Maximum shift of a host atom and defect formation energy, computed for point defects in crystals that contain oxygen

So what's in the table: 9 point defects in crystals that contain oxygen, with maximum shift of a host atom and defect formation energy for each, worked out using MACE-MPA-0+D3(BJ) in MACE.

```
crystal    crystal structure                                               defect  max. shift of a host atom (Å)  defect formation energy (eV)
Ba2ZrHfO6             P4/mmm                    Ba interstitial, cell of 31 atoms                            0.6                          9.56
Zn2GeSnO6                 R3                         Sn vacancy, cell of 39 atoms                            0.5                          8.95
SiO2                   I-42d                         Si vacancy, cell of 23 atoms                            0.4                          7.03
Hf3TiO8                 C222            O vacancy (site 2 of 3), cell of 35 atoms                            0.2                          6.18
BaSrTi2O6               P4mm            O vacancy (site 3 of 4), cell of 29 atoms                            0.2                          5.23
BaP2H4O4                Ccce                          O vacancy, cell of 43 atoms                            0.3                          4.60
MgZnCdO3                P3m1  O vacancy (next to 3 Cd and 3 Zn), cell of 23 atoms                            0.2                          3.88
ZrHf3O8                 Pmm2    Zr-on-Hf antisite (site 1 of 2), cell of 24 atoms                            0.0                          0.63
LaYAl2O6                 R32                   Y-on-La antisite, cell of 40 atoms                            0.1                          0.23
```

There's a general trend here: the higher the defect formation energy, the larger the maximum shift of a host atom, more or less. It doesn't hold for the O vacancy in Hf3TiO8 compared with the O vacancy in BaP2H4O4. Its defect formation energy is higher (6.18 eV against 4.60 eV), yet its maximum shift of a host atom, at 0.2 Å, is smaller than that of the O vacancy in BaP2H4O4, at 0.3 Å. The Ba interstitial in Ba2ZrHfO6 has the highest defect formation energy here, 9.56 eV. At the other end is the Y-on-La antisite in LaYAl2O6, with 0.23 eV. A note on the defects: they are neutral, and the energies assume atoms are exchanged with the pure elements.